# Mean nearest-neighbour distance, density and formation energy of crystals of space group C2/m from calculation

We calculated the mean nearest-neighbour distance, density and formation energy of 10 crystals of space group C2/m with PET-OMat-S in UPET. The results are collected in the table. Only the chemical formula is needed for the mean atomic mass, so it is not a result of the calculations.

| crystal | mean nearest-neighbour distance (Å) | mean atomic mass (u) | density (g/cm³) | formation energy (eV/atom) |
|---|---|---|---|---|
| VAu4 | 2.83 | 168 | 16.262 | -0.03 |
| TiW2 | 2.71 | 139 | 14.244 | -0.06 |
| CoNi4 | 2.47 | 59 | 9.056 | 0.00 |
| TiWSn6 | 2.95 | 118 | 8.600 | 0.34 |
| HfVCr4C4 | 1.99 | 49 | 7.749 | -0.24 |
| TiNb2N3 | 2.14 | 46 | 7.219 | -1.22 |
| TiVCr4C4 | 1.98 | 35 | 5.996 | -0.30 |
| Ti2CrN3 | 2.08 | 32 | 5.648 | -1.32 |
| Ti3Al2N5 | 2.05 | 27 | 4.825 | -1.48 |
| Ti4Si3Ge | 2.62 | 44 | 4.802 | -0.52 |

As a tendency, the mean atomic mass is higher for the crystals with a higher formation energy. CoNi4 does not follow this tendency: its formation energy is higher than that of TiW2 (0.00 eV/atom compared with -0.06 eV/atom), yet its mean atomic mass is lower (59 u compared with 139 u).